**Computed density of states near the Fermi level and Fermi velocity for a set of crystals of three elements**

Listed here are 10 crystals of three elements together with their density of states near the Fermi level and Fermi velocity, as calculated in VASP at the LAK level. Structural relaxation was carried out separately, with LDA, before these values were calculated. The mean atomic mass given for each crystal follows from its formula alone.

| crystal | DOS within 0.2 eV of the Fermi level (states/eV per atom) | mean atomic mass (u) | mean Fermi velocity (×10⁵ m/s) |
|---|---|---|---|
| TiWC2 (R-3m) | 0.3 | 64 | 6.7 |
| AuPdSn2 (P-3m1) | 0.3 | 135 | 11.4 |
| InAuSn2 (P-3m1) | 0.3 | 137 | 9.8 |
| PdSnSb2 (R3m) | 0.4 | 117 | 7.6 |
| MnCoNi2 (C2/m) | 0.6 | 58 | 3.8 |
| FeCoNi2 (C2/m) | 0.7 | 58 | 4.0 |
| Lu2ScNb (Pmm2) | 1.0 | 122 | 2.6 |
| Y2ScNb (Pmm2) | 1.0 | 79 | 2.5 |
| La2ScNb (Pmm2) | 1.2 | 104 | 2.7 |
| CoNi2Ru (C2/m) | 1.4 | 69 | 2.6 |

Where the density of states near the Fermi level is higher, the Fermi velocity is usually lower, although the relation is not strict. La2ScNb and Lu2ScNb run against this trend. The density of states near the Fermi level of La2ScNb is higher (1.2 states/eV per atom versus 1.0 states/eV per atom), while its Fermi velocity is higher (2.7 ×10⁵ m/s versus 2.6 ×10⁵ m/s). The 3 crystals that contain tin have a mean density of states near the Fermi level of 0.3 states/eV per atom. For the remainder the mean is 0.9 states/eV per atom.